Electron affinity, minimum direct gap and ionisation energy of films with (11-20) faces that contain oxygen

This section looks at 10 films with (11-20) faces that contain oxygen. For each of them, the electron affinity, minimum direct gap and ionisation energy were calculated with LDA, using SIESTA. A separate method, PBE, was used to relax the crystal structures before these calculations were made.

| crystal | crystal structure | film | electron affinity (eV) | minimum direct gap (eV) | ionisation energy (eV) |
|---|---|---|---|---|---|
| LiBiO3(11-20) | R-3c | 5.5 Å | 6.9 | 0.23 | 7.12 |
| Li2NbBiO6(11-20) | R-3 | 10.5 Å | 6.6 | 0.78 | 7.33 |
| ZnGeO3(11-20) | R-3 | 7.6 Å | 5.8 | 1.66 | 7.50 |
| Li2IrReO6(11-20) | R-3 | 5.1 Å | 4.9 | 0.35 | 5.27 |
| Y2Al2SeO5(11-20) | – | 11 Å, Se at the surface | 4.5 | 2.57 | 7.07 |
| MgZnO2(11-20) | P3m1 | 4.9 Å | 3.6 | 2.22 | 5.82 |
| HfAl2PbO6(11-20) | P-3m1 | 5.2 Å | 3.1 | 2.05 | 5.07 |
| YAlO3(11-20) | – | 11 Å, O at the surface | 2.8 | 3.95 | 6.72 |
| MgO(11-20) | P6_3/mmc | 3.5 Å | 2.5 | 3.24 | 5.72 |
| KCaCO3F(11-20) | P-6m2 | 5.2 Å | 1.5 | 4.18 | 5.71 |

On the whole, the minimum direct gap tends to be smaller where the electron affinity is larger. Y2Al2SeO5(11-20) departs from this tendency: its electron affinity is larger than that of HfAl2PbO6(11-20) (4.5 eV against 3.1 eV), yet its minimum direct gap is larger (2.57 eV against 2.05 eV). If the table is split, the 3 crystals that contain lithium give a mean minimum direct gap of 0.45 eV, and the remaining crystals give 2.84 eV.